# Calculated density of states near the Fermi level and mean nearest-neighbour distance of crystals of space group R3m

The table below lists the density of states near the Fermi level and mean nearest-neighbour distance of 7 crystals of space group R3m, all calculated with PBE in VASP 6.6.1.

```
crystal      DOS within 0.2 eV of the Fermi level (states/eV per atom)  mean nearest-neighbour distance (Å)
Si7C                                                             0.063                               2.1934
Si3GeC                                                           0.102                               2.1331
Al2Ga3As3N2                                                      0.087                               2.1939
TaNb2WSi4                                                        0.508                               2.5282
CoNiSi2P2                                                        0.436                               2.3245
Nb3V3Ru2                                                         0.665                               2.6559
Li4Al2CdPd                                                       0.335                               2.6378
```

For density of states near the Fermi level, Nb3V3Ru2 sits at the upper end of the table with 0.665 states/eV per atom and Si7C at the lower end with 0.063 states/eV per atom. Where the mean nearest-neighbour distance is larger, the density of states near the Fermi level is usually higher as well.

One pair that breaks the pattern is Si7C and Si3GeC. Although Si7C has a larger mean nearest-neighbour distance (2.1934 Å, compared with 2.1331 Å for Si3GeC), its density of states near the Fermi level is lower (0.063 states/eV per atom, compared with 0.102 states/eV per atom). Although Nb3V3Ru2 and Li4Al2CdPd barely differ in mean nearest-neighbour distance (2.6559 Å and 2.6378 Å), their density of states near the Fermi level is clearly different (0.665 states/eV per atom and 0.335 states/eV per atom).